Selected crystals that contain tantalum and their calculated density and volume per atom

This table gives calculated values of the density and volume per atom for 9 crystals that contain tantalum. The calculations used MACE-MPA-0 and were carried out in MACE 0.3.16.

| crystal | density (g/cm³) | volume per atom (Å³) |
|---|---|---|
| TaBiO4 (I4_1/amd) | 7.81 | 16.09 |
| Y2TaPO8 (Cm) | 6.01 | 11.92 |
| TiTaGe2O6 (P4/mmm) | 6.15 | 12.69 |
| HfTa3N4 (P4/mmm) | 14.39 | 11.21 |
| NaTaN2 (R-3m) | 7.78 | 12.37 |
| LuTaO4 (P1) | 9.08 | 12.79 |
| Ta2GaAg5 (P-4m2) | 11.71 | 17.21 |
| TaVSi2 (P-6m2) | 6.00 | 19.94 |
| Zr2HfTa5Si4 (Cmm2) | 11.09 | 17.20 |

- The values of the volume per atom span the interval between 11.21 Å³, found for HfTa3N4, and 19.94 Å³, found for TaVSi2.
- The values given here reveal no systematic dependence of the density on the volume per atom.
- For any crystal, density follows from two quantities: the mean atomic mass and the volume per atom. Dividing the former, in u, by the latter, in Å³, and multiplying by 1.6605 gives the density in g/cm³.